## Crystals that contain silver: densities of states near the Fermi level

This table summarises the densities of states near the Fermi level of 6 crystals that contain silver. The values are not measured but were calculated with vdW-DF-cx in VASP 6.6.1. Prior to these calculations, all structures were relaxed with PBEsol. Of the quantities listed, only the mean atomic mass is independent of the calculations, since it is fixed by the formula.

```
crystal           mean atomic mass (u)  DOS within 0.2 eV of the Fermi level (states/eV per atom)
LiAgB2C2 (P-3m1)                    27                                                       0.04
Ag5AsBr2 (R-3m)                     97                                                       0.21
NaAgB2C2 (P-3m1)                    29                                                       0.10
InAgB2C2 (P-3m1)                    45                                                       0.18
InCuAgSn (Pm)                      101                                                       0.34
CuAgB2C2 (P-3m1)                    36                                                       0.17
```

The density of states near the Fermi level ranges from 0.04 states/eV per atom for LiAgB2C2 to 0.34 states/eV per atom for InCuAgSn. Sorting the table by density of states near the Fermi level or by mean atomic mass yields the same sequence of crystals.